This table gives calculated values of the maximum shift of a host atom, outward shift of the neighbours and gap between filled and empty levels for 6 point defects in crystals that contain selenium. The calculations used PBE+D3(BJ) as implemented in VASP 6.6.1.

| crystal | crystal structure | defect | max. shift of a host atom (Å) | mean outward shift of neighbours (Å) | gap between filled and empty levels (eV) |
|---|---|---|---|---|---|
| Sb3AsTe3Se3 | Cm | As-on-Sb antisite (site 3 of 3), cell of 30 atoms | 0.1 | -0.1 | 0.088 |
| Sb4Te5Se | P1 | Sb-on-Te antisite (site 1 of 5), cell of 30 atoms | 0.1 | -0.1 | 0.000 |
| Ga3InSeS3 | P3m1 | Se vacancy, cell of 31 atoms | 0.2 | -0.2 | 0.402 |
| Ga4Se3S | P3m1 | Se vacancy (site 2 of 3), −2.4% biaxial strain in the (0001) plane, cell of 31 atoms | 0.3 | -0.2 | 0.512 |
| ScSb3Te2Se4 | R3m | Sb vacancy (site 2 of 3), cell of 29 atoms | 0.3 | -0.1 | 0.000 |
| GeSn2Se6 | C2/m | Ge-on-Se antisite (next to 1 Ge and 2 Sn), cell of 27 atoms | 0.8 | 0.2 | 0.000 |

Of the crystals listed, 3 contain tellurium. Their mean gap between filled and empty levels is 0.029 eV, while that of the others is 0.305 eV. The gap between filled and empty levels and the outward shift of the neighbours broadly move in opposite directions: where the gap between filled and empty levels is larger, the outward shift of the neighbours is mostly smaller.